## Results for band gaps of crystals with the zinc-blende structure

The table lists the band gaps of 10 crystals with the zinc-blende structure, as calculated with r2SCAN in VASP. The structures used here had been relaxed beforehand with PBEsol. It should be kept in mind that the mean atomic mass is given by the formula alone.

```
crystal  band gap (eV)  mean atomic mass (u)
LuSe             0.000                 127.0
GeSn             0.000                  95.7
NiGe             0.000                  65.7
NbP              0.000                  61.9
SiGe             0.783                  50.4
GaP              1.841                  50.3
BeSe             3.088                  44.0
MnSi             0.000                  41.5
ZnO              1.128                  40.7
MgO              4.276                  20.2
```

Crystals with a higher mean atomic mass tend to have a smaller band gap. Against the trend, a higher mean atomic mass is found for SiGe than for MnSi (50.4 u and 41.5 u), whereas the band gap of SiGe is larger: 0.783 eV, compared with 0.000 eV.